Overview of bulk modulus, formation energy, mean nearest-neighbour distance and Young's modulus in crystals that contain nitrogen

This table collects 11 crystals that contain nitrogen. Their bulk modulus, formation energy, mean nearest-neighbour distance and Young's modulus were calculated with UPET at the PET-MAD-S 1.6 level.

\begin{tabular}{lrrrrr}
\hline
crystal & structure & bulk modulus (GPa) & formation energy (eV/atom) & mean nearest-neighbour distance (Å) & Young's modulus (GPa) \\
\hline
Li2Pt3SN8 & R-3m & 154.24 & 0.66 & 1.90 & 169.2 \\
Ga5AsN4 & Cm & 149.24 & -0.44 & 2.00 & 215.8 \\
VW2CN2 & Cm & 303.89 & -0.62 & 2.13 & 470.6 \\
MgGa2GeN4 & I-4 & 175.12 & -0.69 & 1.92 & 261.9 \\
Ta3WMo4N4 & P4mm & 256.24 & -0.71 & 2.18 & 358.8 \\
Zr4Al2CN & P-3m1 & 123.98 & -0.99 & 2.46 & 231.1 \\
Hf2WMoN4 & P-6m2 & 258.63 & -1.03 & 2.18 & 403.1 \\
Zr3HfMo2N6 & P-3m1 & 256.43 & -1.18 & 2.25 & 365.8 \\
Zr4C3N & Pm-3m & 212.81 & -1.33 & 2.34 & 386.9 \\
Zr3HfCN3 & Amm2 & 216.17 & -1.79 & 2.28 & 364.8 \\
YScN2 & Pmmn & 163.09 & -2.06 & 2.30 & 315.1 \\
\hline
\end{tabular}

Of all entries, Li2Pt3SN8 has the lowest Young's modulus and VW2CN2 the highest, at 169.2 GPa and 470.6 GPa respectively. There is a general trend in the table for the Young's modulus to be higher where the bulk modulus is higher. An example that goes the other way: the bulk modulus of Li2Pt3SN8 (154.24 GPa) is higher than that of Zr4Al2CN (123.98 GPa), and still Li2Pt3SN8 has a lower Young's modulus, 169.2 GPa compared with 231.1 GPa. If you split the table, the 3 crystals that contain tungsten come to a mean Young's modulus of 410.8 GPa, compared with 288.8 GPa for the rest.